For 13 crystals that contain silver, the shear modulus and longitudinal speed of sound were calculated with PET-MAD-S 1.6 in UPET 0.3.1 and collected in the table below. The mean atomic mass in the table was not a result of the calculations but followed from the formula.

```
crystal	shear modulus (GPa)	longitudinal speed of sound (km/s)	mean atomic mass (u)
Ag3SI (R3)	10	2.8	97
Ag2SnTe2Se (Cmc2_1)	10	3.1	111
CuAgCl2 (P4/mmm)	5	3.4	61
YAgGe (P-62m)	49	4.5	90
NaAgAs (P6_3/mmc)	22	3.8	69
TiAl2Ag (P4/mmm)	41	5.2	52
Cu4AgSn (F-43m)	41	4.2	80
Al3Cu4Ag3 (P3m1)	43	4.7	66
AlAg6Bi (Pmm2)	18	3.3	110
In8CuAg3 (C222)	14	3.1	109
In5Ag2 (C2/m)	5	2.6	113
CuAgIrRu (P3m1)	87	4.7	116
TiTaAl3Ag (Amm2)	80	5.6	70
```

In most pairs of crystals, the one with the higher shear modulus also had the higher longitudinal speed of sound. An example that did not follow was YAgGe against TiAl2Ag. The shear modulus was 49 GPa for YAgGe and 41 GPa for TiAl2Ag, yet the longitudinal speed of sound of YAgGe (4.5 km/s) was lower than that of TiAl2Ag (5.2 km/s). In8CuAg3 compared with CuAgCl2 is an exception too. Although the shear modulus of In8CuAg3 is higher (14 GPa against 5 GPa), its longitudinal speed of sound is lower: 3.1 km/s against 3.4 km/s.